**Debye temperature, volume per atom and Poisson's ratio of crystals of three elements: calculated values**

I calculated the Debye temperature, volume per atom and Poisson's ratio of 10 crystals of three elements with PET-MAD-S 1.6, using UPET, and the values are collected below. The mean atomic mass is taken from the formula and is not an output of the calculations.

| crystal | structure | elastic Debye temperature (K) | volume per atom (Å³) | Poisson's ratio | mean atomic mass (u) |
|---|---|---|---|---|---|
| Ti3VB4 | Pm | 891.7 | 10.2 | 0.1437 | 30 |
| TiNb2Si6 | C222 | 692.4 | 14.3 | 0.1575 | 45 |
| Si4GeC5 | Cm | 996.0 | 10.7 | 0.1685 | 25 |
| YHfC2 | R-3m | 479.4 | 14.3 | 0.2060 | 73 |
| NbSi3C4 | R3m | 815.8 | 11.3 | 0.2414 | 28 |
| CaCd2P2 | P-3m1 | 314.2 | 22.4 | 0.2528 | 65 |
| Si2GeSn | P31m | 350.6 | 24.2 | 0.2542 | 62 |
| CaSnSe2 | P4/mmm | 270.3 | 26.8 | 0.2639 | 79 |
| SrNbO3 | cubic perovskite | 542.1 | 13.2 | 0.2947 | 46 |
| AgAuSn | R3m | 143.0 | 20.4 | 0.4027 | 141 |

The Poisson's ratio ranges from 0.1437 for Ti3VB4 to 0.4027 for AgAuSn. In general, where the Poisson's ratio is higher, the Debye temperature tends to be lower. Compared with CaCd2P2, SrNbO3 has a higher Poisson's ratio (0.2947 against 0.2528) and still a Debye temperature that is higher (542.1 K against 314.2 K).